### Table of electron affinity, ionisation energy and band gap: sheets that contain tellurium

PBE+D3 calculations in GPAW gave the electron affinity, ionisation energy and band gap listed here for 13 sheets that contain tellurium. The geometries come from an earlier relaxation with PBE+D3(BJ).

```
crystal              form  electron affinity (eV)  ionisation energy (eV)  band gap (eV)
Li2TeO3          2 layers                    2.07                   5.402          3.328
InTe         single layer                    3.59                   5.201          1.616
BiSbTeSe2        2 layers                    4.51                   5.059          0.551
Bi3SbTe6     single layer                    4.05                   5.042          0.993
Bi2Sb2Te5Se  single layer                    4.14                   4.954          0.812
In2Te5           2 layers                    4.06                   4.946          0.886
Sb4Te3Se3    single layer                    4.41                   4.785          0.375
BiSb3Te5Se       2 layers                    4.40                   4.755          0.355
BiSb3Te6         2 layers                    4.31                   4.726          0.418
As2Te3       single layer                    4.05                   4.704          0.651
CuTe2Cl      single layer                    4.00                   4.692          0.689
Sb2Te3           2 layers                    4.26                   4.648          0.390
BiSbTe3          3 layers                    4.12                   4.509          0.391
```

At the extremes of band gap stand Li2TeO3 with 3.328 eV and BiSb3Te5Se with 0.355 eV. The band gap mostly falls as the electron affinity rises: a larger electron affinity tends to come with a smaller band gap. Compare BiSbTeSe2 and Sb2Te3: the electron affinity is 4.51 eV against 4.26 eV, so larger for BiSbTeSe2, but the band gap of BiSbTeSe2, 0.551 eV, is larger than the 0.390 eV of Sb2Te3. Bi2Sb2Te5Se is another exception: its electron affinity is larger than that of As2Te3 (4.14 eV against 4.05 eV), yet its band gap of 0.812 eV is larger than the 0.651 eV of As2Te3. The 8 crystals that contain antimony average 0.536 eV in band gap, the others 1.434 eV.